Survey of crystals that contain gallium: band gaps

Calculations with PBEsol in Quantum ESPRESSO give the band gaps of the 10 crystals that contain gallium listed below. No calculation enters the mean atomic mass, which is fixed by the formula of each crystal.

```
crystal	structure	band gap (eV)	mean atomic mass (u)
Ga3InN4	P-4m2	0.857	48
Al5GaSb6	Pm	0.807	78
Ga8As5P3	R3m	0.759	64
GaBAs2	Cm	0.167	58
Ga2SbP	Pmc2_1	0.161	73
GaFe2O4	Imma	0.000	35
Al2GaIn3Sb6	P3m1	0.000	100
GaTlTe2	P4/mmm	0.000	132
YGa3N4	Pmmm	0.000	44
AlGaAsN	Pmm2	0.000	46
```

The band gap does not follow the mean atomic mass in any clear way within this set.